# Computed substitution energy and change in volume per atom for nitrogen-doped crystals

Calculated values of the substitution energy and change in volume per atom for 11 nitrogen-doped crystals are summarized below. The calculations used PET-OMat-S as implemented in UPET 0.3.1.

```json
[
  {"crystal": "TiSiC2", "crystal structure": "Cm", "defect": "N-doped, cell of 40 atoms", "substitution energy (eV)": -3.06, "change in volume (%)": -0.60},
  {"crystal": "HfSiC2", "crystal structure": "P3m1", "defect": "N-doped, cell of 32 atoms", "substitution energy (eV)": -2.80, "change in volume (%)": -0.73},
  {"crystal": "Sc2C", "crystal structure": "CdI2 type", "defect": "N-doped, cell of 27 atoms", "substitution energy (eV)": -2.53, "change in volume (%)": -1.29},
  {"crystal": "MoSiC2", "crystal structure": "P6_3mc", "defect": "N-doped, cell of 32 atoms", "substitution energy (eV)": -1.57, "change in volume (%)": -0.43},
  {"crystal": "NbWSi2C4", "crystal structure": "P3m1", "defect": "N-doped, cell of 32 atoms", "substitution energy (eV)": -1.49, "change in volume (%)": -0.59},
  {"crystal": "TiTaC2", "crystal structure": "R-3m", "defect": "N-doped, cell of 28 atoms", "substitution energy (eV)": -1.29, "change in volume (%)": -0.23},
  {"crystal": "Si7Ge", "crystal structure": "R3", "defect": "N-doped, cell of 32 atoms", "substitution energy (eV)": 0.36, "change in volume (%)": -4.57},
  {"crystal": "V5S4", "crystal structure": "I4/m", "defect": "N-doped, cell of 27 atoms", "substitution energy (eV)": 0.77, "change in volume (%)": -1.90},
  {"crystal": "C", "crystal structure": "diamond", "defect": "N-doped, +0.5% biaxial strain in the (111) plane, cell of 32 atoms", "substitution energy (eV)": 0.77, "change in volume (%)": -0.15},
  {"crystal": "SiB3", "crystal structure": "Imma", "defect": "N-doped, cell of 32 atoms", "substitution energy (eV)": 1.89, "change in volume (%)": -0.81},
  {"crystal": "LaB6", "crystal structure": "Pm-3m", "defect": "N-doped, cell of 28 atoms", "substitution energy (eV)": 2.31, "change in volume (%)": -1.23}
]
```

The data give no clear sign that the change in volume per atom depends on the substitution energy.